# Overview of minimum direct gap and mean nearest-neighbour distance in crystals that contain silicon

Below are the minimum direct gap and mean nearest-neighbour distance of 18 crystals that contain silicon. Every value was computed with r2SCAN using GPAW.

| crystal | structure | minimum direct gap (eV) | mean nearest-neighbour distance (Å) |
|---|---|---|---|
| CsRbSiI5Br | Imm2 | 0.54 | 2.927 |
| SiSn | P-6m2 | 0.40 | 2.486 |
| Si5GeSn2 | Pm | 0.24 | 2.436 |
| Si3Sn | R3m | 0.65 | 2.417 |
| SiGe2 | Cmcm | 0.45 | 2.394 |
| Si7Pb | I-42m | 0.64 | 2.392 |
| SiGe | Pmna | 0.80 | 2.386 |
| Si5Ge | P-6m2 | 1.13 | 2.368 |
| SiS2 | I-42d | 3.68 | 2.141 |
| CaGaSiH | P3m1 | 1.60 | 2.085 |
| ZrSi2C3 | P3m1 | 0.36 | 1.937 |
| HfSiSn2O8 | Immm | 2.95 | 1.912 |
| ZrSi2GeO8 | Imm2 | 3.44 | 1.807 |
| TiSi2GeO8 | Imm2 | 2.29 | 1.794 |
| Ba2SrSi6N2O12 | P3 | 5.60 | 1.773 |
| HfSiO4 | I4_1/amd | 6.29 | 1.712 |
| SiGeO4 | C2 | 5.12 | 1.677 |
| ZrSi2GeO8 | C2 | 5.29 | 1.666 |

Of all the entries, HfSiO4 comes out with the largest minimum direct gap (6.29 eV) and Si5GeSn2 with the smallest minimum direct gap (0.24 eV). Crystals with a larger mean nearest-neighbour distance mostly show a smaller minimum direct gap, with some exceptions. Comparing Si3Sn and ZrSi2C3 shows an exception. The mean nearest-neighbour distance is larger for Si3Sn (2.417 Å) than for ZrSi2C3 (1.937 Å). The minimum direct gap, however, is larger for Si3Sn (0.65 eV) than for ZrSi2C3 (0.36 eV).